# Computed density and basal-plane product of resistivity and mean free path of crystals of three elements

Calculations with r2SCAN in the unnamed plane-wave code gave the density and basal-plane product of resistivity and mean free path shown here. The table contains 9 crystals of three elements. The mean atomic mass was taken from the formula, not from the calculations.

```
crystal  structure  density (g/cm³)  mean atomic mass (u)  basal-plane product of resistivity and mean free path (×10⁻¹⁶ Ω m²)
WMoSi          R3m           11.400                 102.6                                                                 5.86
LaCo2B2     I4/mmm            7.008                  55.7                                                                16.43
ZrMoC       I4_1md            7.443                  66.4                                                                17.77
VRuN2        P-6m2            8.147                  45.0                                                                 7.70
Ti2InW      P4/mmm            9.406                  98.6                                                                15.16
TaAl2Rh     P4/mmm            9.278                  84.5                                                                 9.91
Ga3PN2        P3m1            5.278                  44.7                                                                68.74
CuIr2W      P4/mmm           18.773                 158.0                                                                 5.35
Cu2AgRu     P4/mmm           10.344                  84.0                                                                14.36
```

CuIr2W has the highest density, with 18.773 g/cm³. Ga3PN2 has the lowest, with 5.278 g/cm³. The mean atomic mass mostly rises with the density. Crystals with a higher density usually show a higher mean atomic mass.

VRuN2 and LaCo2B2 form an exception. The density of VRuN2 is 8.147 g/cm³, against 7.008 g/cm³ for LaCo2B2. The mean atomic mass of VRuN2 is 45.0 u, which is lower than the 55.7 u of LaCo2B2. LaCo2B2 is less dense than VRuN2. Its atoms are heavier. Each atom of LaCo2B2 occupies 13.19 Å³, each atom of VRuN2 only 9.17 Å³. That difference in volume explains the density fully. The 3 crystals that contain tungsten have a mean density of 13.193 g/cm³. The other crystals have a mean of 7.916 g/cm³.